This table holds calculated Young's modulus and longitudinal speed of sound for 10 crystals that contain tungsten. The method was SevenNet-l3i5, run in SevenNet.

\begin{tabular}{lrrr}
\hline
crystal & structure & Young's modulus (GPa) & longitudinal speed of sound (km/s) \\
\hline
Ag3W & I4/mmm & 101.43 & 3.884 \\
CoPt2W2Si4 & P3m1 & 70.43 & 4.418 \\
W6P5N & P-62m & 255.14 & 5.298 \\
Ta2W2Si7Ge & Pm & 243.50 & 6.010 \\
HfTi2WSi4 & Pm & 171.84 & 5.769 \\
AlW3MoS8 & R3m & 76.75 & 4.398 \\
ZnCdW2O8 & P2 & 92.73 & 4.606 \\
Re2W3 & R-3m & 246.52 & 4.843 \\
HfTaW4 & F-43m & 182.02 & 4.431 \\
Ni2WSn & Heusler & 113.08 & 4.588 \\
\hline
\end{tabular}

On the whole, a crystal with a higher longitudinal speed of sound also has a higher Young's modulus. This is a tendency, not a law. Compare CoPt2W2Si4 and Ag3W. CoPt2W2Si4 has the higher longitudinal speed of sound, 4.418 km/s against 3.884 km/s. But its Young's modulus, 70.43 GPa, is lower than the 101.43 GPa of Ag3W. The highest Young's modulus belongs to W6P5N, with 255.14 GPa. The lowest Young's modulus belongs to CoPt2W2Si4, with 70.43 GPa.